Calculations with PBEsol in the unnamed plane-wave code supply the Debye temperature and Poisson's ratio of the 8 crystals that contain selenium gathered in the following table.

| crystal | structure | elastic Debye temperature (K) | Poisson's ratio |
|---|---|---|---|
| AlIn3Se4 | Pm-3m | 164 | 0.410 |
| Zn3SeS2 | Imm2 | 324 | 0.307 |
| BeCu2GeTeSe3 | P1 | 291 | 0.295 |
| HfTiSe4 | P2_1 | 246 | 0.266 |
| SnPbSeS | R3m | 240 | 0.263 |
| Hf3TiSe8 | P1 | 238 | 0.254 |
| Ge6Te2Se3S | Cm | 271 | 0.222 |
| Ge4Te3Se | R3m | 254 | 0.210 |

Across these crystals, the Debye temperature does not follow the Poisson's ratio in any evident way. For the 3 crystals that contain germanium, the Poisson's ratio averages 0.242, whereas the other crystals average 0.300.